For 18 crystals with the wurtzite structure, the table gives mean nearest-neighbour distance, c-axis lattice thermal conductivity at 300 K, density and lattice parameter c. The values come from PET-OMat-S calculations run in UPET.

<table>
<tr><th>crystal</th><th>mean nearest-neighbour distance (Å)</th><th>c-axis lattice thermal conductivity at 300 K (W/(m K))</th><th>density (g/cm³)</th><th>c (Å)</th></tr>
<tr><td>InBi</td><td>2.97</td><td>6</td><td>6.668</td><td>7.92</td></tr>
<tr><td>MgTe</td><td>2.82</td><td>13</td><td>3.653</td><td>7.49</td></tr>
<tr><td>GaSb</td><td>2.69</td><td>18</td><td>5.293</td><td>7.20</td></tr>
<tr><td>CdSe</td><td>2.69</td><td>9</td><td>5.315</td><td>7.16</td></tr>
<tr><td>InAs</td><td>2.68</td><td>21</td><td>5.306</td><td>7.17</td></tr>
<tr><td>ZnTe</td><td>2.68</td><td>13</td><td>5.419</td><td>7.17</td></tr>
<tr><td>MgSe</td><td>2.60</td><td>21</td><td>3.182</td><td>6.85</td></tr>
<tr><td>GaAs</td><td>2.49</td><td>28</td><td>5.043</td><td>6.68</td></tr>
<tr><td>ZnSe</td><td>2.49</td><td>14</td><td>5.068</td><td>6.65</td></tr>
<tr><td>MgS</td><td>2.46</td><td>35</td><td>2.028</td><td>6.47</td></tr>
<tr><td>BeTe</td><td>2.45</td><td>58</td><td>4.988</td><td>6.57</td></tr>
<tr><td>AlP</td><td>2.38</td><td>76</td><td>2.304</td><td>6.37</td></tr>
<tr><td>ZnS</td><td>2.36</td><td>33</td><td>4.000</td><td>6.31</td></tr>
<tr><td>InN</td><td>2.18</td><td>118</td><td>6.649</td><td>5.79</td></tr>
<tr><td>BeS</td><td>2.11</td><td>116</td><td>2.346</td><td>5.67</td></tr>
<tr><td>ZnO</td><td>2.00</td><td>54</td><td>5.445</td><td>5.30</td></tr>
<tr><td>AlN</td><td>1.90</td><td>253</td><td>3.201</td><td>5.01</td></tr>
<tr><td>BeO</td><td>1.66</td><td>296</td><td>2.940</td><td>4.42</td></tr>
</table>

Crystals with a larger lattice parameter c mostly have a larger mean nearest-neighbour distance as well. InAs and CdSe go against this: InAs has the larger lattice parameter c of the two (7.17 Å against 7.16 Å), yet its mean nearest-neighbour distance is smaller, 2.68 Å against 2.69 Å.